### Results for crystals of space group Pmma that contain nitrogen: lattice parameter b and formation energy

For 6 crystals of space group Pmma that contain nitrogen, we calculated the lattice parameter b and formation energy with r2SCAN, using the unnamed code. The results are collected in the table below. The calculations do not establish that every crystal in this set can be made. Some exist only on paper.

\begin{tabular}{lrr}
\hline
crystal & b (Å) & formation energy (eV/atom) \\
\hline
TaMoN2 & 2.9333 & -0.774 \\
LaHfNO2 & 3.9779 & -2.993 \\
ZrHfTiAlN & 3.2475 & -1.065 \\
ZrTaN2 & 3.0595 & -1.512 \\
LaZrNO2 & 3.9895 & -2.920 \\
LaTiNO2 & 3.8520 & -2.969 \\
\hline
\end{tabular}

The formation energy and the lattice parameter b largely run against each other here: a higher formation energy usually comes with a smaller lattice parameter b. ZrHfTiAlN and ZrTaN2 run against this pattern. ZrHfTiAlN has the higher formation energy (−1.065 eV/atom vs. −1.512 eV/atom), and still its lattice parameter b, 3.2475 Å, is larger than the 3.0595 Å found for ZrTaN2. Of all the entries, TaMoN2 reaches the highest formation energy (−0.774 eV/atom), while LaHfNO2 has the lowest formation energy (−2.993 eV/atom).